**Mean nearest-neighbour distance and ionisation energy for a set of films with (11-20) faces that contain arsenic**

The mean nearest-neighbour distance and ionisation energy given here for 9 films with (11-20) faces that contain arsenic were calculated, with r2SCAN as the method and VASP as the code.

```
crystal,crystal structure,film,mean nearest-neighbour distance (Å),ionisation energy (eV)
Al3AsPN(11-20),P3m1,7.3 Å,2.100,5.51
SbAs(11-20),R3m,14.2 Å,2.632,4.75
In2SbAs(11-20),R3m,4.5 Å,2.651,5.17
Ga3In2SbAs4(11-20),R3m,8.4 Å,2.497,5.09
Al2SbAs(11-20),R3m,10.5 Å,2.496,5.22
AlCdAsSe(11-20),R3m,6.2 Å,2.450,5.63
AlTlAsP(11-20),P3m1,8.2 Å,2.439,5.34
AlInAs2(11-20),P3m1,12.4 Å,2.489,5.31
B5Sb2AsP2(11-20),R3m,6.9 Å,2.009,5.26
```

AlCdAsSe(11-20) has the highest ionisation energy in the table, 5.63 eV, and SbAs(11-20) the lowest, 4.75 eV. In most cases, the crystal with the higher ionisation energy has the smaller mean nearest-neighbour distance. Against the tendency, the mean nearest-neighbour distance of AlCdAsSe(11-20) is larger than that of B5Sb2AsP2(11-20) (2.450 Å against 2.009 Å), even though AlCdAsSe(11-20) has the higher ionisation energy (5.63 eV against 5.26 eV).